Computed substitution energy and gap between filled and empty levels for germanium-doped crystals that contain oxygen

The following table gives the substitution energy and gap between filled and empty levels for 11 germanium-doped crystals that contain oxygen. Every entry is the result of an r2SCAN calculation performed with VASP.

\begin{tabular}{lrrrr}
\hline
crystal & crystal structure & defect & substitution energy (eV) & gap between filled and empty levels (eV) \\
\hline
ScAlO3 & R32 & Ge-doped, cell of 40 atoms & 5.90 & 0.45 \\
BiVO4 & I4\_1/a & Ge-doped, cell of 24 atoms & 1.87 & 0.85 \\
Sr2NbAlO6 & Fm-3m & Ge-doped, cell of 40 atoms & 5.74 & 0.00 \\
LiNbO3 & R3c & Ge-doped, cell of 40 atoms & 6.93 & 0.00 \\
Sr3SiO & Pnma & Ge-doped, cell of 40 atoms & -0.55 & 0.59 \\
MgO & rock salt & Ge-doped, cell of 54 atoms & 6.12 & 3.29 \\
MgAl2O4 & spinel & Ge-doped, cell of 56 atoms & 6.61 & 0.45 \\
PbTiO3 & P4mm & Ge-doped, cell of 40 atoms & 0.83 & 1.92 \\
Na2CdSiO4 & C222\_1 & Ge-doped, cell of 32 atoms & 3.65 & 2.89 \\
AlGa2InO6 & R3 & Ge-doped, cell of 40 atoms & 5.72 & 0.00 \\
PbO2 & Pa-3 & Ge-doped, cell of 48 atoms & -1.60 & 0.00 \\
\hline
\end{tabular}

No crystal in the table exceeds Ge-doped LiNbO3 in substitution energy (6.93 eV), and none falls below Ge-doped PbO2 (-1.60 eV). I have looked for a pattern linking substitution energy and gap between filled and empty levels in these data and found none that is clear. All defect energies refer to neutral defects, with atoms exchanged with the pure elements.